Calculated maximum lasting d-shell moment and maximum instantaneous d-shell moment across crystals that contain aluminium

For 16 crystals that contain aluminium, we calculated maximum lasting d-shell moment and maximum instantaneous d-shell moment with PBEsol+DMFT as implemented in w2dynamics 1.1.5 on the bands of Quantum ESPRESSO 7.5, and the results are collected below. For the structures, we relied on a prior relaxation with r2SCAN. The DMFT results are for the paramagnetic state at 600 K. Unlike the other columns, the mean atomic mass needs no calculation, since the formula fixes it.

```
crystal     structure  mean atomic mass (u)  max. lasting moment of a d shell (μB)  max. instantaneous moment of a d shell (μB)
Cr2AlN       P6_3/mmc                  36.2                                   1.80                                          2.6
Al2NiCu3O6       C2/m                  33.3                                   1.77                                          1.8
V2AlC            R-3m                  35.2                                   0.21                                          1.8
Al8FeRuOs2         Pm                  62.8                                   0.67                                          1.8
Nb3Al2Mo3         R32                  77.6                                   0.12                                          1.8
NbAl10W          P312                  45.5                                   0.17                                          1.8
Nb6AlSb          Pm-3                  88.3                                   0.17                                          1.7
Al10WMo          P312                  45.8                                   0.07                                          1.7
TiAl5            C2/m                  30.5                                   0.32                                          1.7
TaNbAl6        P4/mmm                  54.5                                   0.05                                          1.7
TiAl2Ni        P4/mmm                  40.1                                   0.25                                          1.7
Ti3AlC2      P6_3/mmc                  32.4                                   0.07                                          1.5
Al8Pt7Ru        Pm-3m                 105.2                                   0.22                                          1.4
Al3Ni2          P-3m1                  39.7                                   0.02                                          0.9
AlCuO2           R-3m                  30.6                                   0.01                                          0.4
AlCuO2       P6_3/mmc                  30.6                                   0.00                                          0.4
```

Looking at the maximum lasting d-shell moment, Cr2AlN sits at the top with 1.80 μB, while AlCuO2 (P6_3/mmc) is at the bottom with 0.00 μB. If you compare crystals two at a time, the one with the larger maximum lasting d-shell moment mostly also has the larger maximum instantaneous d-shell moment. The tendency does not hold for TiAl5 compared with Nb3Al2Mo3. Although the maximum lasting d-shell moment of TiAl5 is larger, at 0.32 μB against 0.12 μB, its maximum instantaneous d-shell moment of 1.7 μB is smaller than the 1.8 μB of Nb3Al2Mo3. A further counterexample: Al8Pt7Ru has a larger maximum lasting d-shell moment than Al10WMo, 0.22 μB compared with 0.07 μB, and still its maximum instantaneous d-shell moment (1.4 μB) is smaller than that of Al10WMo (1.7 μB).